# Crystals that contain tin: maximum zone-centre phonon frequency without LO shift, formation energy and minimum optical phonon frequency

For 14 crystals that contain tin I calculated the maximum zone-centre phonon frequency without LO shift, formation energy and minimum optical phonon frequency with SevenNet-l3i5, using SevenNet 0.13.0, and collected the results in the table below.

```
crystal     structure  max. phonon at Γ, no LO shift (cm⁻¹)  formation energy (eV/atom)  min. optical phonon at Γ (cm⁻¹)
Ag2HgSnS4        Ama2                                323.49                      −0.237                             26.2
Fe2IrSn         F-43m                                198.98                      −0.048                            100.4
ZnNiSn2         P-3m1                                210.53                      −0.180                             88.4
Sr3Ti2SnO9     P4/mmm                                760.52                      −2.817                           −178.4
TiGe2SnO6        Pmm2                                877.02                      −1.677                           −132.1
Sn2Pb3O7       I4/mmm                                645.11                      −1.288                            −92.7
Si6GeSn         P-42m                                438.35                       0.090                             97.1
Ba2SnPbO6        I4/m                                623.11                      −1.930                             13.6
SrSn2PbO6       I-42m                                697.34                      −1.799                            −94.9
InCuAgSn       Pmn2_1                                153.23                       0.058                             42.7
In2AuSn2         C222                                121.58                      −0.111                             25.6
Lu2Sn2O7         C2/m                                863.25                      −2.490                            −58.2
Ba3TiSn2O9      P-3m1                                704.80                      −2.492                             90.8
SnSiO4           P2_1                               1054.70                      −2.039                            −28.8
```

In this set, Si6GeSn has the highest formation energy, 0.090 eV/atom, and Sr3Ti2SnO9 the lowest, −2.817 eV/atom. On the whole, maximum zone-centre phonon frequency without LO shift and formation energy move in opposite directions here. Where the maximum zone-centre phonon frequency without LO shift is higher, the formation energy is usually lower. For TiGe2SnO6 and Ba3TiSn2O9, the maximum zone-centre phonon frequency without LO shift is 877.02 cm⁻¹ and 704.80 cm⁻¹, and the formation energy is −1.677 eV/atom and −2.492 eV/atom. Here the crystal with the higher maximum zone-centre phonon frequency without LO shift has the higher formation energy, against the tendency. The phonon frequencies are listed below. Where a value is negative, it stands for an imaginary frequency, which tells us that the structure is not stable in the form given here.